The following table gives calculated mean nearest-neighbour distance and band gap for 7 films that contain gallium. The calculations used r2SCAN as implemented in the unnamed plane-wave code.

\begin{tabular}{lrrrr}
\hline
crystal & crystal structure & film & mean nearest-neighbour distance (Å) & band gap (eV) \\
\hline
Al3GaIn2As6(100) & C2/m & 20.4 Å & 2.6161 & 0.00 \\
AlGaBiAs(11-20) & R3m & 12.6 Å & 2.5280 & 0.53 \\
Ga5Sb3As2(100) & Imm2 & 4.2 Å & 2.4851 & 1.41 \\
ZnGaCuIr(100) & I-4m2 & 3.8 Å & 2.4746 & 0.00 \\
Sc3GaIn2N6(010) & C2/m & 4.8 Å & 2.1341 & 0.00 \\
NbGaO4(100) & I-4m2 & 5.7 Å & 1.8831 & 2.26 \\
AlGa2BN4(110) & – & 8 Å, B at the surface & 1.8613 & 0.00 \\
\hline
\end{tabular}

Al3GaIn2As6(100) shows the largest mean nearest-neighbour distance in the table (2.6161 Å), while AlGa2BN4(110) shows the smallest mean nearest-neighbour distance (1.8613 Å). The band gap does not follow the mean nearest-neighbour distance in any evident manner here. Although their mean nearest-neighbour distance is almost equal (1.8831 Å for NbGaO4(100), 1.8613 Å for AlGa2BN4(110)), the two crystals differ markedly in band gap, with 2.26 eV and 0.00 eV.